### Band gaps of crystals of three elements

Here are 13 crystals of three elements with their band gaps. The values were calculated with HSE06, using VASP 6.6.1. The structures were not relaxed with the same method. That step had been done with r2SCAN beforehand. I should add that the mean atomic mass was not calculated in the runs. You get it from the formula alone.

```
crystal   structure  mean atomic mass (u)  band gap (eV)
ZnPb5Te6       C2/m                   156           0.55
Hg3Te2S        P3m1                   148           0.00
Cd2TeSe       I-42d                   108           1.43
GaIn5As6         Cm                    91           0.41
AlIn7As8      P-42m                    89           0.66
Ga3AlAs4        R3m                    67           1.59
ZrHfO4       I4_1/a                    56           5.96
GaAsS4          I-4                    45           2.92
BaBe2P2      I4/mmm                    43           0.87
ZrGeO4       P4/nbm                    38           5.35
NaNbO3          R3c                    33           4.31
Na3ScF6       Fm-3m                    23           7.83
Na3LiO2       Pn-3m                    18           4.00
```

Of the crystals in the table, Na3ScF6 has the largest band gap (7.83 eV) and Hg3Te2S the smallest band gap (0.00 eV). On the whole, the mean atomic mass goes down as the band gap goes up: where the band gap is larger, the mean atomic mass is mostly lower. An example that does not fit is ZrHfO4, whose band gap of 5.96 eV is larger than the 4.00 eV of Na3LiO2, while its mean atomic mass, at 56 u, is higher than the 18 u of Na3LiO2. If you separate out the 3 crystals that contain sodium, their mean band gap is 5.38 eV, compared with 1.97 eV for the rest.